### Work function and density of states near the Fermi level of films with (100) faces that contain silicon

Using SIESTA and PBE, we calculated the work function and density of states near the Fermi level of 7 films with (100) faces that contain silicon, and the table that follows lists them for each crystal. The crystal structures used here had been relaxed beforehand with PBEsol.

| crystal | crystal structure | film | work function (eV) | DOS within 0.2 eV of the Fermi level (states/eV per atom) |
|---|---|---|---|---|
| Pt4SiGe(100) | C2/m | 10.0 Å | 4.8 | 0.3 |
| WMoSi4(100) | C2/m | 12.1 Å | 4.4 | 0.4 |
| CoRuSi2(100) | P2_1 | 13.7 Å | 4.3 | 0.5 |
| MoSiGe(100) | Pnma | 9.3 Å | 4.7 | 0.5 |
| TiIrSi2(100) | Pmn2_1 | 7.8 Å | 4.5 | 0.6 |
| Ti2Si3Ge(100) | C2 | 4.2 Å | 4.1 | 0.6 |
| TiSiGe(100) | Fdd2 | 6.1 Å | 3.8 | 0.7 |

The density of states near the Fermi level ranges from 0.3 states/eV per atom for Pt4SiGe(100) up to 0.7 states/eV per atom for TiSiGe(100). If you plot the density of states near the Fermi level against the work function, most points follow a falling trend, so a larger work function usually means a lower density of states near the Fermi level. You can see an exception in TiIrSi2(100) and CoRuSi2(100): TiIrSi2(100) has the larger work function of the two, 4.5 eV compared with 4.3 eV, and still its density of states near the Fermi level (0.6 states/eV per atom) is higher than that of CoRuSi2(100) (0.5 states/eV per atom).